Calculated values only: work function and density of states near the Fermi level of 7 films with (100) faces, obtained with VASP 6.6.1 at the PBE level. Geometries come from an earlier relaxation with PBEsol.

```
crystal       crystal structure                     film  work function (eV)  DOS within 0.2 eV of the Fermi level (states/eV per atom)
RuB2(100)                  Pmmn                   11.4 Å                 5.0                                                      0.263
CoNiSi4(100)             P4/nmm                    5.6 Å                 4.9                                                      0.460
MoP2(100)                  C2/m                    7.4 Å                 4.6                                                      0.452
Ni2SiGe(100)               P2_1                    9.2 Å                 4.6                                                      0.375
TaNbN2(100)                Imm2                    5.9 Å                 4.2                                                      0.628
ZrAl3(100)               I4/mmm                    4.0 Å                 4.0                                                      0.686
ZrTiSi2(100)                  –  10 Å, Zr at the surface                 3.6                                                      0.575
```

The work function mostly runs against the density of states near the Fermi level here, with some exceptions. CoNiSi4(100) and Ni2SiGe(100) go against this: CoNiSi4(100) has the higher density of states near the Fermi level (0.460 states/eV per atom against 0.375 states/eV per atom), yet its work function is larger, 4.9 eV against 4.6 eV.